This table brings together the electron affinity and band gap of 8 films that contain selenium. The numbers come from calculations with BEEF-vdW in VASP 6.6.1. We took structures that had already been relaxed with HSE06.

| crystal | crystal structure | film | electron affinity (eV) | band gap (eV) |
|---|---|---|---|---|
| Sr5TeSe4(001) | I4/m | 12.6 Å | 2.479 | 2.32 |
| Zn4CdTe4Se(100) | Imm2 | 4.3 Å | 3.511 | 2.18 |
| SnPb4TeSe4(010) | R3m | 8.7 Å | 3.791 | 0.94 |
| Ba2HfSe4(100) | I4/mmm | 12.8 Å | 3.881 | 0.78 |
| Mg2Cd3Te3Se2(010) | Cm | 6.7 Å | 3.917 | 1.83 |
| SrAlGaSe4(101) | P4/nbm | 9.6 Å | 3.969 | 1.97 |
| Pb2TeSe(010) | C2/m | 11.1 Å | 4.459 | 0.29 |
| InHgPSe(11-20) | R3m | 10.5 Å | 4.758 | 0.80 |

Crystals with a larger electron affinity mostly have a smaller band gap, though the trend is not strict. Not every crystal fits, though. SrAlGaSe4(101) has an electron affinity of 3.969 eV against 3.791 eV for SnPb4TeSe4(010), but its band gap, at 1.97 eV, is larger than the 0.94 eV of SnPb4TeSe4(010). Among these crystals, Sr5TeSe4(001) has the largest band gap, at 2.32 eV, while Pb2TeSe(010) has the smallest band gap, at 0.29 eV.